Elastic constant C44, Poisson's ratio and elastic constant C13 across crystals that contain zirconium

The table lists the elastic constant C44, Poisson's ratio and elastic constant C13 of 13 crystals that contain zirconium, calculated with PET-OMAD-S in UPET.

```
crystal	structure	C44 (GPa)	Poisson's ratio	C13 (GPa)
Zr2Fe	I4/mcm	16	0.4003	77.9
Zr3Si3N8	P-6	35	0.3845	60.8
ZrTaGe2	R-3m	103	0.3178	117.9
ZrSiN2	P4/mmm	36	0.3138	101.6
ZrHfGe2	P4/mmm	28	0.2962	28.5
ZrN	NiAs type	88	0.2830	149.5
Zr3Hf2TiN6	P3m1	187	0.2616	186.3
Zr3Hf3RuN7	I4mm	104	0.2616	108.7
ZrTaN2	P-6	165	0.2529	140.3
ZrTe	WC type	103	0.2346	81.1
ZrTiC2	P4/mmm	115	0.2331	87.6
ZrHf3Al2C2	P3m1	90	0.2131	65.9
ZrHfBe10	P6/mmm	147	0.1556	38.4
```

Among the crystals listed, Zr2Fe has the highest Poisson's ratio (0.4003) and ZrHfBe10 the lowest (0.1556). Crystals with a higher elastic constant C44 tend to have a lower Poisson's ratio. The tendency does not hold for Zr3Hf2TiN6 compared with ZrHf3Al2C2. Although the elastic constant C44 of Zr3Hf2TiN6 is higher, 187 GPa as opposed to 90 GPa, its Poisson's ratio of 0.2616 is higher than the 0.2131 of ZrHf3Al2C2.